# Calculated surface energy, electron affinity and minimum direct gap of films with (010) faces that contain oxygen

We report the surface energy, electron affinity and minimum direct gap of 13 films with (010) faces that contain oxygen. The values were obtained from PBEsol calculations in the unnamed code.

```
crystal           crystal structure    film  surface energy (J/m²)  electron affinity (eV)  minimum direct gap (eV)
KClO3(010)                   P2_1/m  11.2 Å                   0.18                     1.6                      5.1
NaHO(010)                    P2_1/m   6.7 Å                   0.41                     1.4                      2.9
Ba3MoO6(010)                   C2/m   6.0 Å                   0.53                     1.7                      2.7
BaSrZn2S2O2(010)               Amm2   3.9 Å                   0.55                     2.4                      2.7
TaNbO5(010)                  P2_1/m   3.8 Å                   0.61                     4.0                      2.9
In2Ag3BiO6(010)                C2/m  15.3 Å                   0.83                     3.6                      1.6
ScTaO4(010)                    P2/c  17.0 Å                   0.94                     3.0                      4.1
MgZnCdO3(010)                    Cm   5.0 Å                   1.08                     4.1                      1.7
ZrGeO4(010)                    Cmmm  16.7 Å                   1.16                     6.2                      1.0
Ga2O3(010)                     Pbcn   5.0 Å                   1.48                     5.3                      1.3
SrZnO2(010)                    Pnma   5.0 Å                   1.49                     2.9                      1.2
HfTiO4(010)                      Pc   9.9 Å                   1.53                     4.2                      3.1
Si2N2O(010)                  Cmc2_1   8.3 Å                   2.17                     3.6                      3.1
```

The highest surface energy in the table belongs to Si2N2O(010), at 2.17 J/m², and the lowest surface energy to KClO3(010), at 0.18 J/m². Crystals with a higher surface energy tend to have a larger electron affinity as well. The tendency does not hold for SrZnO2(010) and TaNbO5(010). Although SrZnO2(010) has a higher surface energy, 1.49 J/m² compared with 0.61 J/m², its electron affinity of 2.9 eV is smaller than the 4.0 eV of TaNbO5(010). The comparison of Si2N2O(010) with ZrGeO4(010) also departs from the tendency. The surface energy is 2.17 J/m² for Si2N2O(010) and 1.16 J/m² for ZrGeO4(010), so it is higher for Si2N2O(010). The electron affinity of Si2N2O(010), 3.6 eV, is nonetheless smaller than the 6.2 eV obtained for ZrGeO4(010). Ga2O3(010) and SrZnO2(010) match closely in surface energy (1.48 J/m², 1.49 J/m²) but not in electron affinity (5.3 eV, 2.9 eV).